### Results for point defects in crystals that contain silicon: gap between filled and empty levels and maximum atomic spin moment

This page collects calculated gap between filled and empty levels and maximum atomic spin moment for 13 point defects in crystals that contain silicon. The calculations used r2SCAN as implemented in the unnamed plane-wave code. All calculations start from structures relaxed with PBE.

| crystal | crystal structure | defect | gap between filled and empty levels (eV) | max. spin moment of an atom (μB) |
|---|---|---|---|---|
| ScInSiGeO7 | P1 | N-doped, cell of 33 atoms | 2.00 | 0.614 |
| Sc2Si2O7 | C2/m | Ti-doped, cell of 55 atoms | 1.12 | 0.725 |
| TiSiO4 | P2 | Sb-doped, cell of 36 atoms | 1.08 | 0.162 |
| HfSiO4 | I4_1/amd | As-doped, cell of 36 atoms | 0.99 | 0.249 |
| ZnAl6SiN8 | Pm | N vacancy (site 6 of 6), cell of 31 atoms | 0.83 | 0.083 |
| WSiO4 | I-4m2 | Sb-doped, cell of 24 atoms | 0.75 | 0.306 |
| SiO2 | P1 | B-doped, cell of 24 atoms | 0.55 | 0.298 |
| LuScSi2O7 | C2 | Cd-doped, cell of 44 atoms | 0.00 | 0.125 |
| Si3Ge2SnN8 | Pm | Ge vacancy (site 1 of 2), cell of 27 atoms | 0.00 | 0.739 |
| Si | Cmcm | Si vacancy (site 2 of 3), cell of 35 atoms | 0.00 | 0.209 |
| Zr4Pd3PtSi4 | Pm | V-doped, cell of 24 atoms | 0.00 | 1.585 |
| Hf2SiSnO8 | I-4m2 | Hf vacancy (4-fold site), cell of 47 atoms | 0.00 | 0.396 |
| SiC | P6_3mc | C vacancy (site 2 of 2), cell of 71 atoms | 0.00 | 0.100 |

The maximum atomic spin moment and the gap between filled and empty levels show no clear relation in this table.